Listed below are 9 point defects in crystals that contain iridium. For each, the distance to the site's neighbours and change in volume per atom were obtained by calculation with PET-MAD-S 1.6 in UPET 0.3.1.

```
crystal,crystal structure,defect,mean distance to neighbours (Å),change in volume (%)
AlIr2Si2,P-3m1,16.7% Cu,2.5960,0.6
AlIr,CsCl type,3.12% Ge,2.5950,0.2
PdIr2W,P-6m2,"11.1% Au, +0.75% biaxial strain in the (0001) plane",2.8077,0.3
IrS2,Pa-3,25% Sb,2.7009,12.7
LaIn5Ir,P4/mmm,"Ag-doped, cell of 28 atoms",2.8555,1.3
Pt3IrMo4,Pmm2,12.5% Ta,2.7893,1.0
Al3CuIr2Ru2,I-4m2,8.33% Ge,2.5632,0.1
Pd2PtIrSi4,Pm,25% Cd,2.7701,3.6
Li3Zr2Ir3B,R3m,"C-doped, cell of 36 atoms",2.0464,-0.6
```

The change in volume per atom and the distance to the site's neighbours tend to rise together across the table. The tendency does not hold for IrS2 with 25% Sb and PdIr2W with 11.1% Au. With a change in volume per atom of 12.7 %, IrS2 with 25% Sb exceeds PdIr2W with 11.1% Au (0.3 %), but the distance to the site's neighbours of IrS2 with 25% Sb, 2.7009 Å, is smaller than that of PdIr2W with 11.1% Au, 2.8077 Å. Of all crystals listed, IrS2 with 25% Sb has the largest change in volume per atom (12.7 %) and C-doped Li3Zr2Ir3B the smallest (-0.6 %).